The table below lists the Young's modulus, elastic constant C33 and elastic constant C11 of 19 crystals that contain aluminium, which I calculated with MACE-MPA-0 in MACE.

<table>
<tr><th>crystal</th><th>structure</th><th>Young's modulus (GPa)</th><th>C33 (GPa)</th><th>C11 (GPa)</th></tr>
<tr><td>Ta2AlRuPb4O12</td><td>I4/mmm</td><td>194.7</td><td>245</td><td>275</td></tr>
<tr><td>Al2RhRu</td><td>P4/mmm</td><td>329.9</td><td>373</td><td>380</td></tr>
<tr><td>SrHfAl2O6</td><td>P4/mmm</td><td>269.6</td><td>350</td><td>299</td></tr>
<tr><td>Al6As5P</td><td>P3m1</td><td>92.8</td><td>163</td><td>133</td></tr>
<tr><td>TiAl3Co2</td><td>P-3m1</td><td>120.8</td><td>232</td><td>187</td></tr>
<tr><td>AlIn2P3</td><td>P3m1</td><td>87.2</td><td>142</td><td>131</td></tr>
<tr><td>Al2CoNiRu</td><td>I4mm</td><td>119.2</td><td>248</td><td>174</td></tr>
<tr><td>Al4CuAg</td><td>P4/mmm</td><td>54.1</td><td>74</td><td>126</td></tr>
<tr><td>ZnAlSeN</td><td>R3m</td><td>104.2</td><td>223</td><td>146</td></tr>
<tr><td>Al3FePt4</td><td>P3m1</td><td>138.2</td><td>329</td><td>210</td></tr>
<tr><td>Al2In5Sb7</td><td>R3m</td><td>48.4</td><td>80</td><td>72</td></tr>
<tr><td>SrTiAl2O6</td><td>P-3m1</td><td>143.0</td><td>306</td><td>169</td></tr>
<tr><td>Al3Ag</td><td>P4/mmm</td><td>58.6</td><td>126</td><td>121</td></tr>
<tr><td>LiAlTe2</td><td>R3m</td><td>30.8</td><td>55</td><td>46</td></tr>
<tr><td>ScAlN2</td><td>R-3m</td><td>336.2</td><td>470</td><td>428</td></tr>
<tr><td>Al5CuWMo</td><td>P4/mmm</td><td>200.7</td><td>346</td><td>219</td></tr>
<tr><td>YAlFe3Si</td><td>P6_3/mmc</td><td>200.5</td><td>237</td><td>224</td></tr>
<tr><td>Al3NiPtIr</td><td>P4mm</td><td>157.5</td><td>224</td><td>260</td></tr>
<tr><td>LaAl2Ga5O12</td><td>R3</td><td>194.0</td><td>292</td><td>324</td></tr>
</table>

In general, the Young's modulus is higher where the elastic constant C11 is higher, though not in every case. The tendency does not hold for LaAl2Ga5O12 and Al5CuWMo. The elastic constant C11 of LaAl2Ga5O12 is higher (324 GPa, against 219 GPa for Al5CuWMo). Its Young's modulus is lower (194.0 GPa, against 200.7 GPa). Likewise, TiAl3Co2 does not follow the trend when compared with SrTiAl2O6. With an elastic constant C11 of 187 GPa, TiAl3Co2 exceeds the 169 GPa of SrTiAl2O6, while its Young's modulus (120.8 GPa) is lower than the 143.0 GPa found for SrTiAl2O6. The lowest elastic constant C11 in this set is that of LiAlTe2 (46 GPa), and the highest is that of ScAlN2 (428 GPa).

Calculations of this kind cannot tell whether every crystal listed here can be synthesised, and some are known only as computed structures.